### Films that contain oxygen with their computed ionisation energy and electron affinity

The table below lists the ionisation energy and electron affinity of 9 films that contain oxygen. All values were calculated with PBEsol+U in SIESTA 5.4.2. Structures were relaxed with PBEsol first, and the properties were then calculated on those fixed structures with a different method.

```
crystal,crystal structure,film,ionisation energy (eV),electron affinity (eV)
Cs2CuAuO2(010),C2/m,5.8 Å,2.1,0.55
Li2MnO2(0001),P-3m1,5.2 Å,2.5,0.80
MgTi2O5(001),Cmcm,15.0 Å,5.8,3.06
AlCuO2(100),Pna2_1,7.8 Å,5.7,4.10
AlInCu2O4(11-20),P-3m1,7.7 Å,4.8,4.24
Cu2O(111),Pn-3m,7.3 Å,5.2,4.26
ZrTiO4(010),P2/c,15.4 Å,7.8,4.45
TiGe2O6(001),C2,11.6 Å,8.3,4.83
TiO2(010),Pbca,9.2 Å,7.7,4.88
```

The largest electron affinity in the table belongs to TiO2(010), at 4.88 eV. At the other end, Cs2CuAuO2(010) has the smallest electron affinity, at 0.55 eV. By and large, the electron affinity and the ionisation energy rise together here: where the electron affinity is larger, the ionisation energy is usually higher too.

AlInCu2O4(11-20) runs against this trend. Its electron affinity is larger than that of MgTi2O5(001) (4.24 eV against 3.06 eV), yet its ionisation energy is lower (4.8 eV against 5.8 eV). A mean electron affinity of 4.30 eV is found for the 4 crystals that contain titanium, against 2.79 eV for the remaining ones.